Below are the densities of states near the Fermi level for 11 crystals of three elements, calculated with PBEsol as implemented in CP2K. These calculations start from structures that had already been relaxed with rVV10. Unlike the other columns, the mean atomic mass is simply worked out from the formula.

| crystal | DOS within 0.2 eV of the Fermi level (states/eV per atom) | mean atomic mass (u) |
|---|---|---|
| NbSbSe4 (P-6m2) | 0.79 | 88.43 |
| TaWTe4 (P-6m2) | 0.54 | 145.86 |
| NbSbS4 (P-6m2) | 0.71 | 57.15 |
| PtWSe4 (P2/m) | 0.55 | 115.80 |
| TaWO4 (P-6m2) | 0.50 | 71.46 |
| TaWS4 (P-6m2) | 0.40 | 82.17 |
| NbSbTe4 (P-6m2) | 0.79 | 120.84 |
| TaPtSe4 (P2/m) | 0.57 | 115.32 |
| TaWSe4 (P-6m2) | 0.44 | 113.45 |
| TaSnTe4 (P2/m) | 0.46 | 135.01 |
| PtMoSe4 (P2/m) | 0.63 | 101.15 |

The 3 crystals that contain niobium have a mean density of states near the Fermi level of 0.76 states/eV per atom, against 0.51 states/eV per atom for the rest. The density of states near the Fermi level does not follow the mean atomic mass in any clear way in this set.